Calculated distance to the site's neighbours and maximum gap near the Fermi level for point defects in crystals that contain gallium

Table lists 9 point defects in crystals that contain gallium with distance to the site's neighbours and maximum gap near the Fermi level, calculated with PBE in VASP 6.6.1.

```
crystal    crystal structure                                                              defect  mean distance to neighbours (Å)  max. gap near the Fermi level (eV)
MgGa2O4               spinel                                          In-doped, cell of 28 atoms                            2.167                                 2.7
Li2AlGaO4             C222_1                                          Sn-doped, cell of 32 atoms                            2.089                                 2.6
GaAlN2                  P3m1                                                            8.33% Zn                            2.022                                 2.4
ScGaN2                  R-3m                                                            12.5% Si                            2.545                                 1.1
GaAlAs2                   Cm                                          Mg-doped, cell of 24 atoms                            2.570                                 0.7
GaInP2                 P-4m2                                          Sn-doped, cell of 32 atoms                            2.571                                 0.6
Al5GaAs6                  Cm                                                              10% Pb                            2.785                                 0.3
Ga4As3P                 P3m1                                          Sn-doped, cell of 32 atoms                            2.623                                 0.3
AlGaSbAs                 R3m  Ge-doped, +2% biaxial strain in the (0001) plane, cell of 28 atoms                            2.525                                 0.3
```

Crystals with a larger distance to the site's neighbours mostly have a smaller maximum gap near the Fermi level. In-doped MgGa2O4 vs GaAlN2 with 8.33% Zn: the distance to the site's neighbours of In-doped MgGa2O4 is larger (2.167 Å vs 2.022 Å), its maximum gap near the Fermi level larger (2.7 eV vs 2.4 eV). Contrary to the trend. Mean maximum gap near the Fermi level: 0.4 eV for the 4 crystals that contain arsenic, 1.9 eV for the others.